**Calculated distance to the site's neighbours and density of states near the Fermi level for point defects in crystals that contain phosphorus**

The table below lists the distance to the site's neighbours and density of states near the Fermi level of 12 point defects in crystals that contain phosphorus. All values were calculated with PBE in the unnamed plane-wave code.

\begin{tabular}{lrrrr}
\hline
crystal & crystal structure & defect & mean distance to neighbours (Å) & DOS within 0.4 eV of the Fermi level (states/eV per atom) \\
\hline
AlGaPN & Pmm2 & Si-doped, cell of 32 atoms & 2.0254 & 0.062 \\
AlGa2PN2 & P3m1 & 25\% Ge & 2.0302 & 0.121 \\
Ga4In2Sb5P & Pm & Ge-doped, cell of 24 atoms & 2.5246 & 0.155 \\
In2SbP & R3m & 12.5\% Cd & 2.7207 & 0.178 \\
Ta2AsP & Imm2 & 10\% Hf & 2.6256 & 0.265 \\
TaNb2P3 & P-6m2 & Hf-doped, cell of 24 atoms & 2.5933 & 0.338 \\
Sn4As3P & Pm-3m & S-doped, cell of 32 atoms & 2.9541 & 0.373 \\
GdPd2P2 & I4/mmm & Pt-doped, cell of 25 atoms & 2.4699 & 0.561 \\
ZrCoP2 & P4/nmm & 12.5\% Hf & 2.8149 & 0.619 \\
Mn3Ni3AsP2 & P-6 & Cu-doped, cell of 27 atoms & 2.3446 & 0.697 \\
Mn2P & P-62m & 11.1\% B & 2.2853 & 0.827 \\
Fe4AsP & P4mm & Sn-doped, cell of 24 atoms & 2.6089 & 0.967 \\
\hline
\end{tabular}

Of the crystals listed, S-doped Sn4As3P has the largest distance to the site's neighbours, at 2.9541 Å, and Si-doped AlGaPN has the smallest distance to the site's neighbours, at 2.0254 Å. The density of states near the Fermi level does not follow the distance to the site's neighbours in any clear way across the crystals listed.